For each of 14 crystals of two elements, the table gives bulk modulus, elastic constant C44, shear modulus and elastic constant C11. The values come from calculations with PBE+D3, carried out in CP2K.

| crystal | structure | bulk modulus (GPa) | C44 (GPa) | shear modulus (GPa) | C11 (GPa) |
|---|---|---|---|---|---|
| BaLi2 | P6/mmm | 10 | 9.5 | 6.2 | 18 |
| NaCl | rock salt | 24 | 12.7 | 15.3 | 51 |
| P2Se3 | R-3m | 38 | 13.8 | 24.9 | 127 |
| LuS | rock salt | 109 | 20.4 | 47.2 | 280 |
| Sb2Se3 | R-3m | 33 | 21.3 | 22.4 | 90 |
| SrTl | CsCl type | 23 | 21.5 | 14.4 | 34 |
| LaBi3 | Cu3Au type | 54 | 23.8 | 9.4 | 56 |
| InP | R-3m | 56 | 25.7 | 30.6 | 99 |
| LiCl | rock salt | 34 | 27.7 | 24.8 | 62 |
| LaHg | CsCl type | 57 | 27.9 | 19.8 | 73 |
| LaAs | rock salt | 67 | 29.1 | 42.3 | 164 |
| BiTe | P-3m1 | 36 | 32.0 | 23.7 | 78 |
| Li3Pb | Fm-3m | 27 | 34.8 | 19.0 | 37 |
| AlH3 | Fd-3m | 34 | 37.2 | 33.1 | 71 |

The bulk modulus is highest for LuS (109 GPa) and lowest for BaLi2 (10 GPa). Crystals with a higher elastic constant C11 tend to have a higher bulk modulus. Against the trend, Sb2Se3, although its elastic constant C11 (90 GPa) is higher than that of LaBi3 (56 GPa), has a bulk modulus of 33 GPa, which is lower than the 54 GPa of LaBi3. P2Se3 and LaHg also depart from the tendency. P2Se3 has the higher elastic constant C11 (127 GPa vs. 73 GPa) but the lower bulk modulus (38 GPa vs. 57 GPa). Splitting the table into the 3 crystals that contain lithium and the rest gives a mean bulk modulus of 24 GPa for the first group and 48 GPa for the second.